The table below holds calculated values of transverse speed of sound, lattice parameter a and elastic constant C44 for 7 crystals with the zinc-blende structure. All of them come from PBEsol runs in SIESTA.

```json
[
  {"crystal": "ZnS", "transverse speed of sound (km/s)": 2.54, "a (Å)": 5.39, "C44 (GPa)": 38},
  {"crystal": "SiGe", "transverse speed of sound (km/s)": 3.91, "a (Å)": 5.57, "C44 (GPa)": 72},
  {"crystal": "InP", "transverse speed of sound (km/s)": 2.62, "a (Å)": 5.91, "C44 (GPa)": 43},
  {"crystal": "HgSe", "transverse speed of sound (km/s)": 1.45, "a (Å)": 6.10, "C44 (GPa)": 26},
  {"crystal": "InSb", "transverse speed of sound (km/s)": 1.92, "a (Å)": 6.55, "C44 (GPa)": 27},
  {"crystal": "AlN", "transverse speed of sound (km/s)": 6.03, "a (Å)": 4.39, "C44 (GPa)": 178},
  {"crystal": "GaAs", "transverse speed of sound (km/s)": 2.86, "a (Å)": 5.70, "C44 (GPa)": 54}
]
```

- The lattice parameter a peaks at 6.55 Å for InSb and bottoms out at 4.39 Å for AlN.
- A larger lattice parameter a tends to go with a lower transverse speed of sound.
- GaAs breaks the pattern relative to ZnS. Its lattice parameter a is larger (5.70 Å against 5.39 Å), and still its transverse speed of sound is higher (2.86 km/s against 2.54 km/s).